The following table gives the calculated density and mean nearest-neighbour distance for each of 15 crystals of space group C2/m that contain selenium. All values were obtained with LDA in VASP 6.6.1.

| crystal | density (g/cm³) | mean nearest-neighbour distance (Å) |
|---|---|---|
| Pb2SeS | 8.280 | 2.96 |
| Sn4Te2SeS | 6.410 | 2.95 |
| Zr5Te2Se2 | 7.207 | 2.77 |
| Ge5Sn2Se7 | 6.074 | 2.74 |
| CaMgSe2 | 3.473 | 2.65 |
| SnSeS | 5.448 | 2.61 |
| ZrHf3Se8 | 7.349 | 2.60 |
| Hf3NbSe8 | 7.651 | 2.57 |
| Hf3TiSe8 | 7.411 | 2.55 |
| ZrHf2Se2S4 | 6.198 | 2.54 |
| Ti2TaNbSe8 | 6.745 | 2.50 |
| TaNbAl2Se8 | 6.335 | 2.49 |
| GeSnSeS3 | 4.749 | 2.46 |
| TaNbV2Se8 | 7.206 | 2.45 |
| Cr2FeSe4 | 7.557 | 2.34 |

For these crystals, knowing the mean nearest-neighbour distance tells us little about the density.

These calculations say nothing about whether all of the crystals can be made. Some are purely hypothetical and exist only on paper.